Below are 7 crystals of space group Cm that contain selenium. Their minimum direct gaps were calculated with r2SCAN+D3(BJ). The program was the unnamed code. The mean atomic mass comes from the formula alone. No calculation was needed for it.

```
crystal        mean atomic mass (u)  minimum direct gap (eV)
Zr3HfSe12                      87.5                    0.886
In3TeSeS                       97.2                    0.915
Sn4Se5S3                       80.5                    1.245
WMo3Se6S2                      84.1                    1.428
Li3AlGa2Se3S3                  43.4                    1.511
Sn2SeS3                        68.8                    1.580
CaMg3Se4                       53.6                    3.245
```

No crystal in the table has a minimum direct gap above that of CaMg3Se4, which is 3.245 eV. No crystal has one below that of Zr3HfSe12, which is 0.886 eV. Crystals with a higher mean atomic mass mostly have a smaller minimum direct gap. Not every pair follows the trend. For In3TeSeS, the mean atomic mass is 97.2 u and the minimum direct gap is 0.915 eV. For Zr3HfSe12, they are 87.5 u and 0.886 eV. So In3TeSeS has the higher mean atomic mass but the larger minimum direct gap.